The table lists density of states near the Fermi level, minimum optical phonon frequency and maximum zone-centre phonon frequency without LO shift for 9 crystals of space group P-62m, calculated with PBEsol in VASP 6.6.1.

| crystal | DOS within 0.2 eV of the Fermi level (states/eV per atom) | min. optical phonon at Γ (cm⁻¹) | max. phonon at Γ, no LO shift (cm⁻¹) |
|---|---|---|---|
| TiNbSi | 0.829 | 148.78 | 489.09 |
| HfTiSi | 0.525 | 119.59 | 445.36 |
| Hf3P2S3 | 0.153 | 39.93 | 405.53 |
| NbPdSi | 0.832 | 121.49 | 378.67 |
| Zr3Al3Cu2Rh | 0.815 | 126.46 | 360.19 |
| Cu2Si | 0.212 | 87.30 | 337.13 |
| Rh5Mo | 1.115 | 156.57 | 252.64 |
| Pd5Mo | 0.986 | 111.10 | 233.26 |
| InAg5 | 0.277 | 69.70 | 169.78 |

Of all entries, Rh5Mo has the highest density of states near the Fermi level and Hf3P2S3 the lowest density of states near the Fermi level, at 1.115 states/eV per atom and 0.153 states/eV per atom. On the whole, the density of states near the Fermi level is higher where the minimum optical phonon frequency is higher. Zr3Al3Cu2Rh is an exception: its minimum optical phonon frequency is higher than that of Pd5Mo (126.46 cm⁻¹ against 111.10 cm⁻¹), yet its density of states near the Fermi level is lower (0.815 states/eV per atom against 0.986 states/eV per atom).